We report here the lattice parameter c, lattice thermal conductivity at 300 K and elastic constant C13 of 15 crystals with the wurtzite structure, as calculated at the PET-OMat-S level in UPET.

| crystal | c (Å) | lattice thermal conductivity at 300 K (W/(m K)) | C13 (GPa) |
|---|---|---|---|
| CdSe | 7.1583 | 8.50 | 30 |
| InSb | 7.6739 | 9.86 | 21 |
| MgTe | 7.4876 | 11.77 | 22 |
| ZnTe | 7.1696 | 12.67 | 19 |
| ZnSe | 6.6484 | 13.90 | 30 |
| GaSb | 7.2032 | 17.29 | 19 |
| InAs | 7.1738 | 21.15 | 23 |
| GaAs | 6.6826 | 28.68 | 22 |
| ZnS | 6.3054 | 32.49 | 41 |
| MgS | 6.4748 | 33.62 | 43 |
| ZnO | 5.3002 | 47.31 | 90 |
| AlP | 6.3735 | 80.12 | 39 |
| InN | 5.7938 | 110.93 | 77 |
| BP | 5.3052 | 358.27 | 24 |
| SiC | 5.0715 | 400.01 | 39 |

- In the series ZnO 90 GPa, ZnS 41 GPa, ZnSe 30 GPa, ZnTe 19 GPa, in which a single element is replaced by the next one down its group, the elastic constant C13 decreases at each step.
- A larger lattice parameter c is, on the whole, accompanied by a lower elastic constant C13.
- MgS and BP depart from this pattern: with 6.4748 Å against 5.3052 Å, MgS has the larger lattice parameter c, yet its elastic constant C13 of 43 GPa is higher than the 24 GPa found for BP.
- MgTe also departs from the trend when compared with ZnTe, as it combines a larger lattice parameter c (7.4876 Å versus 7.1696 Å) with a higher elastic constant C13 (22 GPa versus 19 GPa).
- With lattice parameters c of 5.3002 Å and 5.3052 Å, ZnO and BP are nearly matched, but the elastic constant C13 of ZnO is 90 GPa and that of BP is 24 GPa.